### Volume per atom, density and bulk modulus for a set of crystals of the CsCl type that contain niobium

Using VASP 6.6.1 with r2SCAN, we obtained the volume per atom, density and bulk modulus of 6 crystals of the CsCl type that contain niobium, listed below. The mean atomic mass is not a calculated result but follows directly from the formula.

```
crystal  volume per atom (Å³)  density (g/cm³)  bulk modulus (GPa)  mean atomic mass (u)
TaNb                   18.023           12.616               192.3                   137
NbW                    16.846           13.640               243.2                   138
NbCu                   15.023            8.646               179.6                    78
NbCo                   14.598            8.636               197.3                    76
NbV                    15.855            7.533               180.3                    72
NbMo                   16.852            9.305               226.4                    94
```

Crystals with a higher mean atomic mass tend to have a larger volume per atom as well. For NbW and TaNb the pattern is reversed: NbW leads in mean atomic mass (138 u against 137 u), yet its volume per atom is smaller (16.846 Å³ against 18.023 Å³).